For 6 crystals that contain phosphorus, the band gaps were calculated with LDA, using FLEUR MaX-R8.1. The table collects the results. The crystal structures had been relaxed with PBE before these calculations. The column of mean atomic masses is derived from the formulas rather than computed.

\begin{tabular}{lrrr}
\hline
crystal & structure & mean atomic mass (u) & band gap (eV) \\
\hline
Al2AsP & P-4m2 & 40.0 & 1.16 \\
AlBSbP & R3m & 47.6 & 0.70 \\
GaBSbP & R3m & 58.3 & 0.63 \\
Ga3SbP2 & Imm2 & 65.5 & 0.24 \\
InBSbP & R3m & 69.6 & 0.38 \\
Nb4CoP & P4/mcc & 76.9 & 0.00 \\
\hline
\end{tabular}

There is a tendency for the mean atomic mass to be lower in crystals whose band gap is larger. InBSbP and Ga3SbP2 go against the tendency. With 0.38 eV against 0.24 eV, the band gap of InBSbP is larger, while its mean atomic mass, 69.6 u, is higher than that of Ga3SbP2, 65.5 u. The band gap ranges from 0.00 eV for Nb4CoP to 1.16 eV for Al2AsP. The series AlBSbP 0.70 eV, GaBSbP 0.63 eV, InBSbP 0.38 eV replaces one element by the next one down its group. The band gap decreases at every step.